For 8 tellurium interstitials I ran PBEsol calculations in VASP 6.6.1 to get the defect formation energy and maximum gap near the Fermi level. The values are in the table.

```
crystal     crystal structure                             defect  defect formation energy (eV)  max. gap near the Fermi level (eV)
MgCdTe2                 P-4m2  Te interstitial, cell of 33 atoms                           1.4                                1.27
MnCdTe2                    Cm  Te interstitial, cell of 33 atoms                           1.1                                0.27
Cd2TeS                    R3m  Te interstitial, cell of 29 atoms                           1.6                                0.37
CdHg2Te2Se               P3m1  Te interstitial, cell of 25 atoms                           1.2                                0.34
Cd2TeSe                 P-4m2  Te interstitial, cell of 33 atoms                           1.5                                0.40
Cd5Te4Se                  R3m  Te interstitial, cell of 31 atoms                           1.4                                0.57
NaSbTe2                  R-3m  Te interstitial, cell of 29 atoms                           1.6                                0.58
Y2TeO6                    R-3  Te interstitial, cell of 37 atoms                           2.0                                1.40
```

The maximum gap near the Fermi level of the Te interstitial in Y2TeO6, 1.40 eV, is the largest maximum gap near the Fermi level here, while that of the Te interstitial in MnCdTe2, 0.27 eV, is the smallest maximum gap near the Fermi level. As a rough rule, a higher defect formation energy comes with a larger maximum gap near the Fermi level in these crystals. One exception is the Te interstitial in Cd2TeS: its defect formation energy is higher than that of the Te interstitial in MgCdTe2 (1.6 eV against 1.4 eV), yet its maximum gap near the Fermi level is smaller (0.37 eV against 1.27 eV).

These are neutral defects, and their energies assume atoms are exchanged with the pure elements.